For 6 sheets that contain thallium, energy above the bulk, effective electron mass and minimum direct gap were computed using rev-vdW-DF2 in VASP, and the results are collected below.

| crystal | form | energy above the bulk (J/m²) | electron mass (mₑ) | minimum direct gap (eV) |
|---|---|---|---|---|
| TlGeF3 | single layer | 0.226 | 0.9 | 4.35 |
| AlTlBr4 | single layer | 0.233 | 0.6 | 3.09 |
| TlF | 4 layers | 0.227 | 0.3 | 3.01 |
| Al2InTlBr8 | 2 layers | 0.233 | 0.6 | 2.29 |
| Tl4O3 | single layer | 0.311 | 0.3 | 1.29 |
| Tl2O | single layer | 0.293 | 0.1 | 1.00 |

Of all entries, TlGeF3 has the largest effective electron mass (0.9 mₑ) and Tl2O the smallest (0.1 mₑ). Crystals with a larger effective electron mass mostly have a larger minimum direct gap as well, though not in every case. Not every pair fits. Al2InTlBr8 has 0.6 mₑ for the effective electron mass and TlF has 0.3 mₑ, but the minimum direct gap of Al2InTlBr8 (2.29 eV) is smaller than that of TlF (3.01 eV).